Oxygen interstitials: defect formation energy and maximum shift of a host atom

For 12 oxygen interstitials, we compute the defect formation energy and maximum shift of a host atom with PET-OMat-S, using UPET, and collect the results in the table below.

\begin{tabular}{lrrrr}
\hline
crystal & crystal structure & defect & defect formation energy (eV) & max. shift of a host atom (Å) \\
\hline
Zr4O & R-3 & O interstitial, cell of 31 atoms & 0.388 & 0.042 \\
Hf6O & P-31c & O interstitial, cell of 43 atoms & 0.521 & 0.025 \\
Ti2O & CdI2 type & O interstitial, cell of 28 atoms & 1.029 & 0.087 \\
TiO & P-62m & O interstitial, cell of 37 atoms & 2.257 & 0.101 \\
CdO & rock salt & O interstitial, cell of 33 atoms & 3.495 & 0.709 \\
ZnO & rock salt & O interstitial, cell of 33 atoms & 4.353 & 0.705 \\
SnO2 & P4\_2/mnm & O interstitial, cell of 25 atoms & 4.876 & 0.727 \\
Ta2O5 & C2/c & O interstitial, cell of 29 atoms & 5.818 & 0.731 \\
Ga2O3 & R-3c & O interstitial, cell of 41 atoms & 5.918 & 0.735 \\
SiO2 & P4\_12\_12 & O interstitial, cell of 25 atoms & 6.094 & 0.869 \\
GeO2 & P4\_2/mnm & O interstitial, cell of 49 atoms & 6.131 & 0.571 \\
La2O3 & Ia-3 & O interstitial, cell of 41 atoms & 6.249 & 1.228 \\
\hline
\end{tabular}

As a rule, the table shows a larger maximum shift of a host atom for crystals whose defect formation energy is higher. Compared with the O interstitial in SnO2, the O interstitial in GeO2 goes against the trend. It has a higher defect formation energy, 6.131 eV instead of 4.876 eV, and still its maximum shift of a host atom of 0.571 Å is smaller than the 0.727 Å of the O interstitial in SnO2. The defect formation energy is almost the same for the O interstitial in GeO2 (6.131 eV) and the O interstitial in La2O3 (6.249 eV). Their maximum shifts of a host atom, 0.571 Å and 1.228 Å, are clearly different. At 1.228 Å, the maximum shift of a host atom of the O interstitial in La2O3 is the largest maximum shift of a host atom in the table. The smallest maximum shift of a host atom belongs to the O interstitial in Hf6O, with 0.025 Å. Each defect is neutral, and its energy refers to exchange of atoms with the pure elements.